This table lists the maximum atomic spin moments of 9 crystals that contain bismuth, as calculated with PBE in FLEUR. PBEsol was used beforehand to relax the crystal structures. Mean atomic masses in the table follow from the formulas and are not results of the calculations.

```
crystal             mean atomic mass (u)  max. spin moment of an atom (μB)
Gd2GaAu2Bi (P-6m2)                 164.5                             7.001
GdBi (rock salt)                   183.1                             6.943
TbBi (rock salt)                   184.0                             5.837
Mn2NiCuBiSb (Pmm2)                  93.8                             3.841
HoBi (rock salt)                   187.0                             3.602
BaMn2Bi2 (I4/mmm)                  133.0                             3.555
Na2Mn2BiAs (P4mm)                   73.3                             3.419
FeBi (Cmcm)                        132.4                             2.076
InCo6BiN2 (P4/mmm)                  70.5                             1.045
```

Crystals with a higher mean atomic mass mostly have a larger maximum atomic spin moment as well. Not every pair follows this. For HoBi, the mean atomic mass is higher than for Gd2GaAu2Bi (187.0 u against 164.5 u), but the maximum atomic spin moment is smaller (3.602 μB against 7.001 μB).